## Volume per atom and formation energy of crystals that contain zirconium

Here we look at 9 crystals that contain zirconium. Their volume per atom and formation energy were calculated with PBEsol in VASP 6.6.1 and are given in the table. The mean atomic mass simply follows from each formula and does not come from the calculations.

```
crystal	structure	mean atomic mass (u)	volume per atom (Å³)	formation energy (eV/atom)
ZrW4C5	P-6m2	88.7	10.768	-0.1847
Zr3Ta3Mo2Si4	Amm2	93.4	16.386	-0.5796
ZrW2MoN4	P3m1	76.4	10.371	-0.7368
ZrHfIn2	Pmc2_1	124.8	22.219	-0.1475
Zr5Te4	I4/m	107.4	24.341	-0.9184
LuZrPt4	F-43m	174.4	17.395	-0.9584
ZrHf3O8	C222	62.9	13.874	-3.6156
ZrTaPd2Si4	Pm	74.7	15.579	-0.4755
Zr5Sb4	P6_3/mcm	104.8	21.579	-0.7661
```

Of the crystals in the table, Zr5Te4 has the largest volume per atom, at 24.341 Å³, and ZrW2MoN4 has the smallest volume per atom, at 10.371 Å³. The volume per atom and the mean atomic mass mostly rise together here. Not every pair fits. Zr5Te4 has a volume per atom of 24.341 Å³ and LuZrPt4 one of 17.395 Å³, so the volume per atom of Zr5Te4 is larger, but the mean atomic mass of Zr5Te4 is lower: 107.4 u, compared with 174.4 u for LuZrPt4.